The table lists minimum direct gap and mean nearest-neighbour distance for 12 crystals of space group R3m, calculated with PBEsol in GPAW. Mean atomic masses are taken from the formulas, not from the calculations.

\begin{tabular}{lrrr}
\hline
crystal & minimum direct gap (eV) & mean atomic mass (u) & mean nearest-neighbour distance (Å) \\
\hline
CaInAsSe & 0.4 & 77.2 & 2.6899 \\
InPbAsSe & 0.6 & 119.0 & 2.7168 \\
Ge2SnN4 & 1.0 & 45.7 & 1.9846 \\
Zr2Co2SbP & 1.1 & 75.5 & 2.4368 \\
NaBiSe2 & 1.5 & 97.5 & 2.7286 \\
LiBiSe2 & 1.6 & 93.5 & 2.6044 \\
LiScTe2 & 1.8 & 76.8 & 2.7055 \\
TiGe2SnO6 & 2.0 & 40.8 & 1.9491 \\
Si2GeN4 & 2.6 & 26.4 & 1.8518 \\
BaTiO3 & 2.6 & 46.6 & 2.0664 \\
HfSiSn2O8 & 2.9 & 47.7 & 1.7929 \\
Si3GeO8 & 4.5 & 23.7 & 1.6263 \\
\hline
\end{tabular}

The largest minimum direct gap belongs to Si3GeO8, at 4.5 eV. The smallest belongs to CaInAsSe, at 0.4 eV. The table shows a tendency toward a smaller minimum direct gap in crystals with a larger mean nearest-neighbour distance. One exception: LiScTe2, with mean nearest-neighbour distance 2.7055 Å, has a minimum direct gap of 1.8 eV, while Ge2SnN4, with mean nearest-neighbour distance 1.9846 Å, has 1.0 eV. So LiScTe2 has the larger mean nearest-neighbour distance but its minimum direct gap is larger. Crystals that contain silicon (3 of them) average 3.3 eV in minimum direct gap. The remaining crystals average 1.4 eV.

Synthesizability is not addressed here. Some of the crystals are known only on paper.